## Calculated substitution energy and change in volume per atom for point defects in crystals that contain aluminium

We used VASP 6.6.1 with r2SCAN to calculate the substitution energy and change in volume per atom of 9 point defects in crystals that contain aluminium, and the table summarizes what came out.

| crystal | crystal structure | defect | substitution energy (eV) | change in volume (%) |
|---|---|---|---|---|
| Al6CoNi | P-6m2 | Pt-doped, cell of 32 atoms | -0.938 | 1.575 |
| Al2Ga4As3P3 | Pm | Si-doped, cell of 24 atoms | 2.222 | 0.887 |
| GaAlP2 | R3m | S-doped, cell of 28 atoms | 0.177 | 0.369 |
| Al2PN | P3m1 | Si-doped, cell of 36 atoms | 2.727 | 0.110 |
| Al3Ru4Mo | I4/mmm | Ir-doped, cell of 32 atoms | -0.639 | 0.109 |
| AlCuRu | half-Heusler | Ga-doped, cell of 24 atoms | 0.328 | -0.013 |
| LiZrAlPd | F-43m | Be-doped, cell of 32 atoms | 0.779 | -0.292 |
| Ti3Al | P6_3/mmc | Ga-doped, cell of 24 atoms | -0.182 | -0.371 |
| BaAlSi | P-6m2 | Sr-doped, cell of 24 atoms | 0.071 | -1.242 |

Sorting the crystals by change in volume per atom gives no clear ordering of the substitution energy.

All defects are taken as neutral, with energies referred to atoms exchanged with the pure elements.